The table below collects the band gap, volume per atom and density for 12 crystals of space group Fm-3m, computed with PBEsol in ABINIT 10.8.3. One column doesn't come from the calculations at all. The mean atomic mass follows directly from each formula.

\begin{tabular}{lrrrr}
\hline
crystal & band gap (eV) & volume per atom (Å³) & density (g/cm³) & mean atomic mass (u) \\
\hline
ScB12 & 0.0 & 7.72 & 2.89 & 13.44 \\
NaLi7F8 & 8.4 & 8.62 & 2.69 & 13.97 \\
Na2PbClF6 & 0.0 & 20.55 & 3.25 & 40.26 \\
BaSrZr2O6 & 3.2 & 14.36 & 5.82 & 50.34 \\
Ba2TiNbO6 & 0.0 & 13.04 & 6.51 & 51.14 \\
Sc6In2O & 0.0 & 19.45 & 4.89 & 57.26 \\
Cu7Pd & 0.0 & 11.78 & 9.71 & 68.91 \\
Cs2InAgCl6 & 0.8 & 28.01 & 4.16 & 70.12 \\
Ba2ScNbSe6 & 0.0 & 26.68 & 5.52 & 88.63 \\
K2LiBiI6 & 1.9 & 41.29 & 4.25 & 105.55 \\
Cs2YAgI6 & 2.4 & 41.91 & 4.85 & 122.40 \\
AuW3 & 0.0 & 16.11 & 19.29 & 187.12 \\
\hline
\end{tabular}

There's a trend here: go to a higher mean atomic mass and the volume per atom tends to be larger too. One exception is Cu7Pd against Na2PbClF6: Cu7Pd has the higher mean atomic mass (68.91 u against 40.26 u), yet its volume per atom is smaller, 11.78 Å³ against 20.55 Å³. Of all the crystals here, Cs2YAgI6 gives the largest volume per atom, 41.91 Å³, and ScB12 the smallest volume per atom, 7.72 Å³. In mean atomic mass, Cu7Pd and Cs2InAgCl6 are almost level, 68.91 u against 70.12 u. In volume per atom they are clearly apart, 11.78 Å³ against 28.01 Å³. Here the method is PBEsol, and its band gaps are usually smaller than measured ones.